Work function and maximum atomic spin moment for a set of films that contain manganese

Below are work function and maximum atomic spin moment of 11 films that contain manganese, calculated with r2SCAN using the unnamed plane-wave code. The crystal structures were relaxed beforehand with PBE.

\begin{tabular}{lrrrr}
\hline
crystal & crystal structure & film & work function (eV) & max. spin moment of an atom (μB) \\
\hline
Mn3CdTe4(10-10) & P-3m1 & 11.0 Å & 4.936 & 4.4 \\
MnPt3(111) & Cu3Au type & 9.1 Å & 5.119 & 4.3 \\
MnFe3Co(0001) & – & 8 Å, Mn at the surface & 3.543 & 4.0 \\
MnNi6Pt(111) & – & 8 Å, Mn at the surface & 4.996 & 3.9 \\
MnCuAs(010) & Pnma & 5.5 Å & 4.330 & 3.9 \\
Mn4Al2SbAs(100) & – & 10 Å, As at the surface & 4.173 & 3.7 \\
BaMnCoGe2(010) & Fdd2 & 5.3 Å & 2.738 & 3.7 \\
MnTe2(001) & – & 8 Å, Mn at the surface & 5.118 & 3.6 \\
Hf5Mn2Al3(11-20) & – & 8 Å, Mn at the surface & 3.274 & 3.6 \\
Ti2MnTe6(001) & – & 8 Å, Ti at the surface & 5.031 & 3.5 \\
Mn2WB4(010) & Immm & 4.6 Å & 5.020 & 2.9 \\
\hline
\end{tabular}

The work function and the maximum atomic spin moment of these crystals vary independently, as far as the table shows. For the 3 entries that contain tellurium, the mean work function comes to 5.028 eV, while the rest come to 4.149 eV. At the top of the range in work function stands MnPt3(111) with 5.119 eV. At the bottom stands BaMnCoGe2(010) with 2.738 eV. Mn3CdTe4(10-10) and Mn2WB4(010) match closely in work function (4.936 eV, 5.020 eV) and still differ clearly in maximum atomic spin moment (4.4 μB, 2.9 μB).